**Computed mean nearest-neighbour distance and surface energy for a set of films that contain lithium**

The following values of mean nearest-neighbour distance and surface energy for 12 films that contain lithium are calculated, not measured. The calculations used PBEsol as implemented in VASP.

```
crystal           crystal structure    film  mean nearest-neighbour distance (Å)  surface energy (J/m²)
Li2MgPb(0001)              P6_3/mmc   8.6 Å                               2.8428                  0.325
Li2Te(111)             antifluorite  11.2 Å                               2.7512                  0.271
LiAgTe(110)            half-Heusler   6.9 Å                               2.7426                  0.300
LiGe(001)                  I4_1/amd   5.7 Å                               2.7285                  0.524
Li2Pt(11-20)                 P6/mmm  10.4 Å                               2.4625                  0.994
Li3N(10-10)                  P6/mmm  18.8 Å                               2.0051                  0.565
Li2ZrN2(10-11)                P-3m1  10.0 Å                               1.9843                  2.323
LiBiO3(11-20)                  R-3c   8.1 Å                               1.9678                  1.172
LiMoO2(11-20)                  R-3m   5.5 Å                               1.9606                  1.543
LiVO2(11-20)                   R-3m   8.3 Å                               1.9288                  1.206
Li2TaSbO6(11-20)                R-3   5.2 Å                               1.9105                  1.106
LiTaO3(11-20)                   R3c   7.7 Å                               1.9048                  1.455
```

Of the crystals listed, Li2MgPb(0001) has the largest mean nearest-neighbour distance (2.8428 Å) and LiTaO3(11-20) the smallest (1.9048 Å). The surface energy and the mean nearest-neighbour distance tend to move in opposite directions across the table. The tendency does not hold for Li2ZrN2(10-11) and Li2TaSbO6(11-20). Although Li2ZrN2(10-11) has a larger mean nearest-neighbour distance (1.9843 Å, against 1.9105 Å for Li2TaSbO6(11-20)), its surface energy of 2.323 J/m² is higher than the 1.106 J/m² of Li2TaSbO6(11-20).